**The elastic constant C33, Poisson's ratio and elastic constant C13 of crystals that contain oxygen**

This section collects the elastic constant C33, Poisson's ratio and elastic constant C13 of 14 crystals that contain oxygen. Every value was obtained from SevenNet-l3i5+D3(BJ) calculations carried out in SevenNet 0.13.0.

| crystal | C33 (GPa) | Poisson's ratio | C13 (GPa) |
|---|---|---|---|
| Zr4HfO10 (I4/mmm) | 455.67 | 0.327 | 134 |
| ScAl2GaO6 (P-3m1) | 327.26 | 0.300 | 131 |
| Zr2GeO6 (P-3m1) | 296.82 | 0.374 | 211 |
| YAl3O6 (R3) | 293.50 | 0.276 | 99 |
| Li2TaNbO6 (R-3) | 246.88 | 0.257 | 103 |
| LaSc2AlO6 (R3) | 238.83 | 0.294 | 98 |
| LaYScAlO6 (R3) | 219.14 | 0.307 | 86 |
| YGaO3 (R32) | 203.30 | 0.332 | 113 |
| AlAsO3 (R3m) | 185.36 | 0.296 | 41 |
| Mg2SiCO6 (R32) | 126.05 | 0.225 | 24 |
| Sr2SiCO6 (R32) | 56.73 | 0.338 | 44 |
| LuScBr2O2 (P4mm) | 38.51 | 0.271 | 17 |
| Nb2Mo2O11 (R-3m) | 29.85 | 0.273 | 25 |
| CSO (R3m) | 26.15 | 0.073 | -3 |

- Among all entries, the highest Poisson's ratio is found for Zr2GeO6 and the lowest Poisson's ratio for CSO, with values of 0.374 and 0.073 respectively.
- On the whole, the elastic constant C13 follows the Poisson's ratio, with crystals of higher Poisson's ratio mostly showing a higher elastic constant C13.
- The trend does not hold for every pair. For AlAsO3 the Poisson's ratio is 0.296, higher than the 0.257 of Li2TaNbO6, but the elastic constant C13 of AlAsO3 is 41 GPa, which is lower than the 103 GPa found for Li2TaNbO6.
- Comparing ScAl2GaO6 with AlAsO3 is instructive here: their Poisson's ratio differs only slightly, 0.300 against 0.296, while their elastic constant C13 is clearly different, 131 GPa against 41 GPa.
- The 3 crystals that contain carbon have a mean Poisson's ratio of 0.212, while the mean for the remaining crystals is 0.301.